Calculated mean nearest-neighbour distance and density of states near the Fermi level of crystals that contain palladium

For 16 crystals that contain palladium, we calculated the mean nearest-neighbour distance and density of states near the Fermi level with LDA as implemented in GPAW 26.7.0. The mean atomic mass follows from the formula alone and does not come from the calculations.

| crystal | mean nearest-neighbour distance (Å) | mean atomic mass (u) | DOS within 0.2 eV of the Fermi level (states/eV per atom) |
|---|---|---|---|
| AuHgPd2 (Heusler) | 2.7504 | 152.6 | 0.295 |
| TaPd2 (Immm) | 2.7431 | 131.3 | 0.578 |
| Pd3Pt (Cu3Au type) | 2.7227 | 128.6 | 1.862 |
| TlPd5Se (P4/mmm) | 2.5943 | 116.5 | 0.451 |
| Ag2PdSn (Heusler) | 2.7923 | 110.2 | 0.342 |
| Pd3Ru (Cu3Au type) | 2.6963 | 105.1 | 1.490 |
| ZrPd3 (Cu3Au type) | 2.7815 | 102.6 | 0.345 |
| CdNiPd2 (Pmm2) | 2.6541 | 96.0 | 0.963 |
| CaPd5Se (P4/mmm) | 2.5888 | 93.0 | 0.353 |
| ZnPd (R-3m) | 2.5617 | 85.9 | 0.376 |
| PdGe2 (fluorite) | 2.5686 | 83.9 | 0.377 |
| Cu3PdAs2 (P-4m2) | 2.4353 | 74.5 | 0.344 |
| Ti3Pd3Si2Ge (P-62m) | 2.4832 | 65.7 | 0.530 |
| V3Pd (Pm-3n) | 2.4241 | 64.8 | 1.489 |
| NiPdSi (half-Heusler) | 2.3738 | 64.4 | 0.561 |
| Ni2Pd2Si3Ge (Pm) | 2.3353 | 60.9 | 0.247 |

Crystals with a higher mean atomic mass tend to have a larger mean nearest-neighbour distance as well. A departure from this pattern appears for TaPd2 and Ag2PdSn. The mean atomic mass is higher for TaPd2 (131.3 u) than for Ag2PdSn (110.2 u), yet the mean nearest-neighbour distance is smaller for TaPd2 (2.7431 Å) than for Ag2PdSn (2.7923 Å). The mean nearest-neighbour distance is largest for Ag2PdSn and smallest for Ni2Pd2Si3Ge.